### Table of mean nearest-neighbour distance, density and band gap, crystals that contain scandium

For 14 crystals that contain scandium, mean nearest-neighbour distance, density and band gap were computed. The method was RPBE, and the program was GPAW. The table shows the results. No calculation is needed for the mean atomic mass. The formula gives it.

```
crystal      structure  mean nearest-neighbour distance (Å)  mean atomic mass (u)  density (g/cm³)  band gap (eV)
ScBi         rock salt                               3.0439                126.97            7.476           0.00
ScPt         CsCl type                               2.8810                120.02           10.826           0.00
ScPd3       Cu3Au type                               2.8579                 91.05            9.160           0.00
ScAl2      cubic Laves                               2.8579                 32.97            2.943           0.00
ScRu         CsCl type                               2.8031                 73.01            7.151           0.00
ScIrSi3           I4mm                               2.4719                 64.29            6.362           0.00
ScAlGaBP4           Pm                               2.2321                 34.55            2.902           0.85
ScAlGaBP4           P1                               2.2268                 34.55            2.884           0.95
ScInN2            P3m1                               2.1435                 46.95            5.011           1.36
Sc2GaN3           P3m1                               2.0667                 33.61            3.957           2.24
LaScAl2O6        Fm-3m                               2.0429                 33.38            5.159           1.74
ScNbO4           P-4m2                               2.0165                 33.64            5.034           1.94
ScAlN2            P3m1                               1.9678                 24.99            3.233           3.07
YScAl2O6           R32                               1.9669                 28.38            4.559           3.99
```

Crystals with a larger mean nearest-neighbour distance mostly have a smaller band gap. Sc2GaN3 and LaScAl2O6 break the trend. The mean nearest-neighbour distance is larger for Sc2GaN3 (2.0667 Å) than for LaScAl2O6 (2.0429 Å). The band gap is larger for Sc2GaN3 (2.24 eV) than for LaScAl2O6 (1.74 eV). ScBi has the largest mean nearest-neighbour distance in the table, 3.0439 Å. The smallest mean nearest-neighbour distance belongs to YScAl2O6, with 1.9669 Å. RPBE usually gives band gaps below the measured values.